The table below holds calculated values of elastic constant C11, volume per atom and elastic constant C13 for 8 crystals that contain manganese. All of them come from PET-OMat-S runs in UPET 0.3.1.

```
crystal              C11 (GPa)  volume per atom (Å³)  C13 (GPa)
Mn5Co4Pd (P4/mmm)       249.48                  12.3     169.77
MnCr2Fe (P4/mmm)        240.61                  11.3     126.50
HfMnNi2O6 (R3)          299.75                  10.7     103.11
MnCr3AlGa (P4mm)        265.02                  12.4      97.49
Mn3Zn2Ga (P4/mmm)       179.89                  13.6      67.92
MnIn2FeCu4 (R-3m)       166.46                  14.6      67.55
Ba3CaMn4O12 (P-3m1)     205.24                  13.0      46.73
Mn2In2N3Cl3 (P-6m2)     114.70                  16.8      32.58
```

A higher elastic constant C13 tends to go with a smaller volume per atom. Compare Mn5Co4Pd with HfMnNi2O6: Mn5Co4Pd has the higher elastic constant C13 (169.77 GPa versus 103.11 GPa) but the larger volume per atom (12.3 Å³ versus 10.7 Å³). Mn2In2N3Cl3 shows the lowest elastic constant C13, 32.58 GPa, and Mn5Co4Pd the highest, 169.77 GPa. These results say nothing about whether every crystal here can actually be made. Some are known only from calculations.